Collected here are 12 crystals of three elements together with their volume per atom and density, as calculated in VASP 6.6.1 with SG4. Unlike the other columns, the mean atomic mass is not calculated but taken from the chemical formula.

```
crystal	mean atomic mass (u)	volume per atom (Å³)	density (g/cm³)
AlInIr6 (P4/mmm)	161.9	14.59	18.421
CoPtO2 (R-3m)	71.5	10.06	11.798
In2Ni2Au (P3m1)	108.8	16.59	10.892
AlCuPd2 (P4/mmm)	75.8	13.41	9.393
TaNb3B4 (Pm-3m)	62.9	11.92	8.755
In2Ni3Sn (P6/mmm)	87.4	16.75	8.667
Ti3Rh2Mo (P4/mmm)	74.2	14.75	8.356
SnPb3Te4 (Pm-3m)	156.3	32.46	7.998
ZnHg3Te4 (P-43m)	147.2	32.77	7.459
B2AsN (P-4m2)	27.6	9.36	4.901
CaCu2O3 (Pmmn)	35.9	12.15	4.899
AlInO2 (I4mm)	43.4	14.98	4.815
```

- On the whole, the mean atomic mass is higher where the volume per atom is larger, although the rule is not strict.
- In2Ni3Sn and AlInIr6 provide a counterexample. The volume per atom of In2Ni3Sn is larger (16.75 Å³ against 14.59 Å³), but the mean atomic mass of In2Ni3Sn is lower (87.4 u against 161.9 u).
- The comparison of AlInIr6 with Ti3Rh2Mo shows that a similar volume per atom (14.59 Å³ and 14.75 Å³) does not imply a similar mean atomic mass (161.9 u and 74.2 u).
- Of the crystals in the table, ZnHg3Te4 has the largest volume per atom, at 32.77 Å³, while B2AsN has the smallest, at 9.36 Å³.